## Calculated maximum atomic spin moments for crystals of space group I4mm

We calculated the maximum atomic spin moments of 10 crystals of space group I4mm with PBE. The runs were done in CP2K. The table below collects the results. Before computing these properties, we relaxed each structure with PBEsol. The mean atomic mass column requires no calculation. The formula alone determines it. Such calculations leave open whether each of these crystals can be made. Some are so far known only on paper.

<table>
<tr><th>crystal</th><th>mean atomic mass (u)</th><th>max. spin moment of an atom (μB)</th></tr>
<tr><td>Li4Fe4SbAsP2</td><td>42.5</td><td>0.384</td></tr>
<tr><td>LaScNiO4</td><td>43.8</td><td>0.456</td></tr>
<tr><td>MnFeCo</td><td>56.6</td><td>2.521</td></tr>
<tr><td>TiAlBi2O6</td><td>58.9</td><td>0.571</td></tr>
<tr><td>BaMgIrO4</td><td>59.7</td><td>0.594</td></tr>
<tr><td>Fe4CoNi5Ru2</td><td>64.8</td><td>2.782</td></tr>
<tr><td>TaCrN2</td><td>65.2</td><td>2.384</td></tr>
<tr><td>InFeMo</td><td>88.9</td><td>1.768</td></tr>
<tr><td>TaVSe5</td><td>89.5</td><td>0.878</td></tr>
<tr><td>LuVAg</td><td>111.3</td><td>2.786</td></tr>
</table>

In most cases, the crystals with a higher mean atomic mass also have a larger maximum atomic spin moment. TaVSe5 and MnFeCo form an exception. TaVSe5 leads in mean atomic mass, with 89.5 u against 56.6 u. Its maximum atomic spin moment is smaller nonetheless, with 0.878 μB against 2.521 μB. The comparison of InFeMo with Fe4CoNi5Ru2 gives another counterexample. For InFeMo, the mean atomic mass is 88.9 u, and for Fe4CoNi5Ru2, it is 64.8 u. Despite the higher mean atomic mass, InFeMo has a maximum atomic spin moment of 1.768 μB, which is smaller than the 2.782 μB of Fe4CoNi5Ru2.